Table of minimum direct gap, ionisation energy and electron affinity for sheets that contain tin

WC calculations in Quantum ESPRESSO 7.5 supplied the minimum direct gap, ionisation energy and electron affinity of the 6 sheets that contain tin in the following table. The crystal structures had been relaxed beforehand with PBEsol.

```json
[
  {"crystal": "Sn2SeS", "minimum direct gap (eV)": 0.97, "ionisation energy (eV)": 4.286, "electron affinity (eV)": 3.35},
  {"crystal": "SnBi2Te4", "minimum direct gap (eV)": 0.91, "ionisation energy (eV)": 5.096, "electron affinity (eV)": 4.39},
  {"crystal": "HfSnO3", "minimum direct gap (eV)": 3.84, "ionisation energy (eV)": 5.492, "electron affinity (eV)": 2.01},
  {"crystal": "Pt3SnSe8", "minimum direct gap (eV)": 1.24, "ionisation energy (eV)": 5.525, "electron affinity (eV)": 4.55},
  {"crystal": "SnSiO3", "minimum direct gap (eV)": 4.01, "ionisation energy (eV)": 5.620, "electron affinity (eV)": 1.86},
  {"crystal": "Hf2SnS6", "minimum direct gap (eV)": 1.58, "ionisation energy (eV)": 6.521, "electron affinity (eV)": 5.48}
]
```

Of the crystals in the table, Hf2SnS6 has the highest ionisation energy, at 6.521 eV, and Sn2SeS the lowest, at 4.286 eV. The ionisation energy and the minimum direct gap broadly go together: crystals whose ionisation energy is higher mostly have a larger minimum direct gap. An exception is SnBi2Te4: its ionisation energy is higher than that of Sn2SeS (5.096 eV against 4.286 eV), yet its minimum direct gap is smaller (0.91 eV against 0.97 eV). Similar values of ionisation energy need not imply similar values of minimum direct gap: HfSnO3 and Pt3SnSe8 have 5.492 eV and 5.525 eV, but 3.84 eV and 1.24 eV.